Results for films with (100) faces that contain oxygen: ionisation energy, band gap and electron affinity

Using GPAW 26.7.0 at the revPBE level, the ionisation energy, band gap and electron affinity were computed for 8 films with (100) faces that contain oxygen, and the table below reports them. Structural relaxation was carried out earlier with PBEsol, and the relaxed structures served as input for these calculations.

| crystal | crystal structure | film | ionisation energy (eV) | band gap (eV) | electron affinity (eV) |
|---|---|---|---|---|---|
| LaBiSe2O(100) | P4/nmm | 8.2 Å | 4.84 | 0.81 | 4.021 |
| BaSrTiO4(100) | I4mm | 9.8 Å | 3.56 | 1.76 | 1.794 |
| Ga2O3(100) | C2/m | 6.0 Å | 6.91 | 2.34 | 4.569 |
| Li3Al2GaO6(100) | C2/m | 8.7 Å | 4.87 | 2.51 | 2.360 |
| SiO2(100) | Pna2_1 | 10.2 Å | 6.78 | 2.52 | 4.258 |
| ZrTiO4(100) | C2/m | 12.1 Å | 7.24 | 2.99 | 4.250 |
| TiO2(100) | P4_2/mnm | 4.6 Å | 7.83 | 3.25 | 4.582 |
| HfO2(100) | – | 7 Å, O at the surface | 5.71 | 3.63 | 2.079 |

Looking at the electron affinity column, TiO2(100) stands at the top with 4.582 eV, whereas BaSrTiO4(100), at 1.794 eV, has the smallest electron affinity of the table. As a broad tendency, the crystals with a higher ionisation energy are also the ones with a larger electron affinity, though not in every case. The tendency does not hold for HfO2(100) and LaBiSe2O(100). Here the crystal with the higher ionisation energy is HfO2(100) (5.71 eV against 4.84 eV), but the electron affinity of HfO2(100) (2.079 eV) is smaller than that of LaBiSe2O(100) (4.021 eV).